## Calculated density and volume per atom for elemental crystals

The table gives density and volume per atom for 14 elemental crystals, calculated with LDA in VASP.

```
crystal        density (g/cm³)  volume per atom (Å³)
B (Fmmm)                   2.8                  6.51
B (Pmmn)                   2.2                  8.19
Re (bcc)                  21.3                 14.52
Si (P6mm)                  3.2                 14.56
Al (I4/mmm)                2.8                 16.22
Nb (bcc)                   9.0                 17.12
Au (I4_1/amd)             18.0                 18.16
Sn (bcc)                   7.8                 25.40
Sb (Pm-3n)                 7.7                 26.25
Br (I4/mmm)                5.0                 26.45
Yb (bcc)                   9.8                 29.37
Lu (diamond)               6.9                 42.31
Na (diamond)               0.8                 47.69
K (I4_1/amd)               0.9                 75.19
```

In these data, volume per atom does not follow density in any clear way. Density is the mean atomic mass divided by the volume per atom. With mass in u and volume in Å³, multiplying by 1.6605 gives g/cm³. Densities from LDA are usually slightly too high, because its volumes are slightly smaller than measured.